Listed: 9 films with (010) faces, with their mean nearest-neighbour distance and surface energy from SevenNet-0 calculations in SevenNet.

```
crystal,crystal structure,film,mean nearest-neighbour distance (Å),surface energy (J/m²)
AlPd2(010),Pnma,8.2 Å,2.53,1.4
Al2CoPt(010),Pmc2_1,15.5 Å,2.45,1.3
Al2CoNi2(010),Imm2,7.0 Å,2.43,2.0
CrAs(010),Pnma,5.4 Å,2.42,1.2
Al2Ga2InAs2P3(010),Cm,6.0 Å,2.39,0.6
ZrTiN2(010),Pmmn,8.8 Å,2.11,1.2
ZnCdO2(010),Pmc2_1,18.0 Å,2.04,0.7
ZrHf2TiO8(010),Cmm2,6.8 Å,1.96,0.6
PbSO3(010),P2_1/m,10.8 Å,1.74,0.3
```

Crystals with a larger mean nearest-neighbour distance mostly have a higher surface energy as well. Al2Ga2InAs2P3(010) and ZnCdO2(010) go against this. Al2Ga2InAs2P3(010) has the larger mean nearest-neighbour distance (2.39 Å against 2.04 Å), yet its surface energy is lower: 0.6 J/m² against 0.7 J/m². Al2CoNi2(010) has the highest surface energy in the table, 2.0 J/m², and PbSO3(010) the lowest, 0.3 J/m². The 3 crystals that contain oxygen have a mean surface energy of 0.5 J/m², the others one of 1.3 J/m². Similar mean nearest-neighbour distance, different surface energy: Al2CoPt(010) has 2.45 Å and 1.3 J/m², Al2CoNi2(010) has 2.43 Å and 2.0 J/m².